## Mean nearest-neighbour distance and surface energy of films that contain scandium from calculation

Listed below are 6 films that contain scandium, each with its mean nearest-neighbour distance and surface energy as calculated with PET-OMat-S+D3(BJ) in UPET.

```
crystal         crystal structure   film  mean nearest-neighbour distance (Å)  surface energy (J/m²)
Sc3AlN4(11-20)               R-3m  6.3 Å                                 2.01                   2.95
ScInN2(100)                  C2/m  4.8 Å                                 2.10                   2.38
Sc2O3(0001)                 P-3m1  5.5 Å                                 2.12                   0.82
LiScS2(11-20)                R-3m  3.7 Å                                 2.39                   0.94
Sc2AlN3(001)                 Immm  9.2 Å                                 2.05                   3.05
Sc4InN5(110)               I4/mmm  6.8 Å                                 2.20                   1.53
```

Of the crystals listed, LiScS2(11-20) has the largest mean nearest-neighbour distance, 2.39 Å, and Sc3AlN4(11-20) the smallest, 2.01 Å. Broadly, the mean nearest-neighbour distance and the surface energy move in opposite directions, with some exceptions. An exception appears with LiScS2(11-20) and Sc2O3(0001). Although LiScS2(11-20) has the larger mean nearest-neighbour distance (2.39 Å against 2.12 Å), its surface energy of 0.94 J/m² is higher than the 0.82 J/m² of Sc2O3(0001).